# Results for films with (001) faces: band gap, ionisation energy and electron affinity

WC calculations in GPAW gave the band gap, ionisation energy and electron affinity listed here for 6 films with (001) faces.

| crystal | crystal structure | film | band gap (eV) | ionisation energy (eV) | electron affinity (eV) |
|---|---|---|---|---|---|
| SiN2(001) | Pa-3 | 8.9 Å | 3.3 | 5.86 | 2.56 |
| GaN(001) | rock salt | 8.5 Å | 0.3 | 4.80 | 4.53 |
| Li3AgHN(001) | – | 10 Å, Ag at the surface | 1.1 | 4.79 | 3.68 |
| PbTe(001) | rock salt | 9.7 Å | 0.7 | 4.52 | 3.78 |
| PbSe(001) | rock salt | 12.3 Å | 0.8 | 4.43 | 3.64 |
| Li4HN(001) | – | 10 Å, Li at the surface | 1.0 | 2.36 | 1.36 |

Where the band gap was larger, the electron affinity was mostly smaller. Against this tendency, SiN2(001) had a larger band gap than Li4HN(001) (3.3 eV and 1.0 eV) but a larger electron affinity (2.56 eV and 1.36 eV).